## Computed density and mean nearest-neighbour distance across crystals that contain arsenic

Here are 11 crystals that contain arsenic with their density and mean nearest-neighbour distance, all calculated with PBE+D3 in CP2K 2026.2.

<table>
<tr><th>crystal</th><th>density (g/cm³)</th><th>mean nearest-neighbour distance (Å)</th></tr>
<tr><td>AlAs (wurtzite)</td><td>3.6</td><td>2.4672</td></tr>
<tr><td>AlBAs2 (R3m)</td><td>4.2</td><td>2.1935</td></tr>
<tr><td>AlGaIn2As2P2 (Pmm2)</td><td>4.5</td><td>2.4677</td></tr>
<tr><td>AlGa4As5 (R3m)</td><td>4.9</td><td>2.4703</td></tr>
<tr><td>Al2In3SbAs4 (R3m)</td><td>4.9</td><td>2.5889</td></tr>
<tr><td>Li4In2SbAs (Pmma)</td><td>5.1</td><td>2.7612</td></tr>
<tr><td>In4SbAs2P (P-42m)</td><td>5.3</td><td>2.6537</td></tr>
<tr><td>Ga6Sb5As (Cm)</td><td>5.3</td><td>2.6141</td></tr>
<tr><td>GaIn3As4 (P-43m)</td><td>5.3</td><td>2.5703</td></tr>
<tr><td>Na2AuAs (Cmcm)</td><td>5.9</td><td>2.7418</td></tr>
<tr><td>CdHgAsF (P-6m2)</td><td>7.1</td><td>2.5762</td></tr>
</table>

- AlAs has the lowest density, 3.6 g/cm³, and CdHgAsF the highest, 7.1 g/cm³.
- The density and the mean nearest-neighbour distance mostly go together. A higher density usually comes with a larger mean nearest-neighbour distance.
- Against this tendency, CdHgAsF has a higher density than Li4In2SbAs (7.1 g/cm³ against 5.1 g/cm³) and yet a smaller mean nearest-neighbour distance (2.5762 Å against 2.7612 Å).
- Averaged over the crystals that contain aluminium, 5 in all, the density is 4.4 g/cm³. For the rest it is 5.7 g/cm³.